# Crystals of space group Amm2: volume per atom, density and formation energy

The volume per atom, density and formation energy given here for 9 crystals of space group Amm2 are results of PBE calculations carried out with SIESTA 5.4.2. The mean atomic mass column follows directly from the formula, not from the calculations.

```
crystal,volume per atom (Å³),density (g/cm³),mean atomic mass (u),formation energy (eV/atom)
AlNi,12.447,5.715,43,-0.4742
TiWO5,13.238,5.586,45,-2.5443
YNiC2,12.234,5.823,43,-0.3885
PdRu5SiGe2,14.610,9.915,87,-0.0905
CoAuB2,10.345,11.136,69,0.3193
Ti3NiPd2Ge3,15.389,7.589,70,-0.6496
Ta2SiS,16.753,10.458,106,-0.2093
TaNbMoP3,15.544,8.239,77,-0.8762
TiAl3CoW,14.602,7.043,62,-0.2238
```

Among the crystals listed, the formation energy is highest for CoAuB2 at 0.3193 eV/atom and lowest for TiWO5 at −2.5443 eV/atom. The density mostly increases along with the formation energy. This does not hold for YNiC2 and TaNbMoP3. The formation energy of YNiC2 is higher, −0.3885 eV/atom against −0.8762 eV/atom, while its density is lower, 5.823 g/cm³ against 8.239 g/cm³. Averaged over the 3 crystals that contain titanium, the formation energy is −1.1392 eV/atom. Over the other crystals it is −0.2866 eV/atom. Calculations of this kind do not establish that every crystal listed can be synthesised, and some are known only as hypothetical structures.